**Calculated densities of crystals of space group Cmce**

The following table contains calculated values of the densities for 12 crystals of space group Cmce. The calculations were carried out in UPET 0.3.1 with PET-OMat-S. The mean atomic mass is included for reference. It is obtained from the formula, not from the calculations.

| crystal | density (g/cm³) | mean atomic mass (u) |
|---|---|---|
| Rb2CuBr2Cl2 | 3.435 | 66.5 |
| Ca2RuO4 | 4.588 | 35.0 |
| AlIn3P4 | 5.009 | 61.9 |
| CoSi2 | 5.077 | 38.4 |
| Ga | 5.717 | 69.7 |
| Ba4Ti3O10 | 5.789 | 50.2 |
| LaSb2 | 6.847 | 127.5 |
| La2Co3 | 7.924 | 90.9 |
| Bi2TeO6 | 8.497 | 71.3 |
| WBi2O6 | 9.147 | 77.5 |
| LaBi2 | 9.194 | 185.6 |
| Bi | 10.720 | 209.0 |

Crystals with a higher mean atomic mass mostly have a higher density as well. An exception is found in Rb2CuBr2Cl2 and CoSi2: Rb2CuBr2Cl2 has the higher mean atomic mass of the two (66.5 u against 38.4 u), yet its density is lower than that of CoSi2 (3.435 g/cm³ against 5.077 g/cm³). Heavier atoms would by themselves give Rb2CuBr2Cl2 the higher density. The volume per atom of Rb2CuBr2Cl2, 32.12 Å³, is however sufficiently above that of CoSi2, 12.55 Å³, that Rb2CuBr2Cl2 is the less dense crystal, as follows from density being mean atomic mass divided by volume per atom. In this set, the density is highest for Bi and lowest for Rb2CuBr2Cl2, with values of 10.720 g/cm³ and 3.435 g/cm³. For the 4 crystals that contain bismuth, the mean density is 9.389 g/cm³. For the remaining crystals it is 5.548 g/cm³.